The table lists 7 antimony-doped crystals that contain selenium with their change in volume per atom, distance to the site's neighbours and substitution energy, calculated with PBE in the unnamed code.

```
crystal      crystal structure                                                               defect  change in volume (%)  mean distance to neighbours (Å)  substitution energy (eV)
Cd2Hg2Te3Se                R3m                                           Sb-doped, cell of 32 atoms                  1.86                           3.0134                       1.1
Cd5Hg2Te6Se               Imm2                                           Sb-doped, cell of 28 atoms                 -0.23                           2.7890                       1.4
Zn3CdSeS3                   Cm  Sb-doped, +1.6% biaxial strain in the (001) plane, cell of 32 atoms                  1.19                           2.6182                       2.3
MgZnSeS                   P3m1                                           Sb-doped, cell of 48 atoms                  1.68                           2.6157                       2.7
Zn6SeS5                     Cm                                           Sb-doped, cell of 24 atoms                  3.44                           2.5692                       3.0
Rb5CuSe3                 P-62m                                           Sb-doped, cell of 27 atoms                  2.63                           2.5286                       2.2
ZrSeF2                  P4/mmm                                           Sb-doped, cell of 32 atoms                  2.74                           2.2657                       5.8
```

Comparing any two crystals, the one with the higher substitution energy usually has the smaller distance to the site's neighbours. Sb-doped MgZnSeS and Sb-doped Rb5CuSe3 go against this tendency: Sb-doped MgZnSeS has the higher substitution energy (2.7 eV against 2.2 eV), yet its distance to the site's neighbours, 2.6157 Å, is larger than that of Sb-doped Rb5CuSe3, 2.5286 Å. The defects considered are neutral. Atoms removed or added are exchanged with the pure elements.